Computed band gaps for a set of crystals that contain oxygen

The table lists the band gaps of 13 crystals that contain oxygen, calculated with PBEsol in VASP 6.6.1. The geometries come from a prior relaxation with PBE. Unlike the other columns, the mean atomic mass needs no calculation beyond the formula. The list may include crystals that cannot be made. Such calculations do not decide this, and some entries exist only on paper.

| crystal | structure | band gap (eV) | mean atomic mass (u) |
|---|---|---|---|
| TiFeO3 | R3c | 0.000 | 30.34 |
| CuCrO2 | R-3m | 0.909 | 36.88 |
| NbV2WO8 | Pmmm | 0.000 | 42.22 |
| SbAsO4 | Pnna | 1.831 | 43.45 |
| MgSnO2 | P4/nmm | 1.436 | 43.75 |
| SrCaHfTiO6 | F-43m | 2.413 | 45.00 |
| LiTaO3 | R-3 | 4.418 | 47.18 |
| VInAg2O5 | P4mm | 0.000 | 51.28 |
| AgSbO3 | R-3 | 0.000 | 55.53 |
| Cd2SnO4 | Imma | 0.154 | 58.22 |
| Pt3PO4F3 | R3 | 0.392 | 67.02 |
| RuSnPb2O6 | P4/mmm | 0.000 | 73.02 |
| ScPb2BiO6 | Amm2 | 0.000 | 76.43 |

Knowing the mean atomic mass of a crystal in this table says little about its band gap.